Below are the density and mean nearest-neighbour distance of 12 crystals of three elements. They were calculated, not measured. The method was LDA, and the program was VASP 6.6.1. Mean atomic masses come from the formulas alone. No calculation was needed for them.

| crystal | structure | mean atomic mass (u) | density (g/cm³) | mean nearest-neighbour distance (Å) |
|---|---|---|---|---|
| TaNb5Bi6 | Cm | 158.28 | 12.0 | 2.84 |
| ScZrPb2 | Pmmm | 137.64 | 10.1 | 3.01 |
| SmGa2Pd2 | I4/mmm | 100.53 | 9.4 | 2.61 |
| AlGa3Sb4 | I-42m | 90.40 | 5.4 | 2.63 |
| NbPBr | P-6m2 | 67.93 | 5.9 | 2.57 |
| V6BiN2 | P312 | 60.29 | 7.6 | 2.06 |
| Hf3TiO8 | I-42m | 59.28 | 9.5 | 1.96 |
| Li2AgPd | Heusler | 57.04 | 7.3 | 2.56 |
| TiCoSi | Pnma | 44.96 | 6.0 | 2.35 |
| NaYF4 | R-3m | 31.31 | 4.0 | 2.22 |
| MgGeN2 | R3m | 31.24 | 4.4 | 1.86 |
| VOF | P2_1/c | 28.65 | 4.9 | 1.98 |

Sorted by density, the table starts with NaYF4 at 4.0 g/cm³. It ends with TaNb5Bi6 at 12.0 g/cm³. Where the density is higher, the mean atomic mass is mostly higher too. An exception appears with Hf3TiO8 and AlGa3Sb4. With 9.5 g/cm³, Hf3TiO8 has the higher density, while AlGa3Sb4 has 5.4 g/cm³. The mean atomic mass of Hf3TiO8, 59.28 u, is lower than the 90.40 u of AlGa3Sb4. The volume per atom of AlGa3Sb4 is 28.04 Å³. For Hf3TiO8 it is 10.39 Å³. This difference outweighs the heavier atoms of AlGa3Sb4. As a result, AlGa3Sb4 is less dense than Hf3TiO8.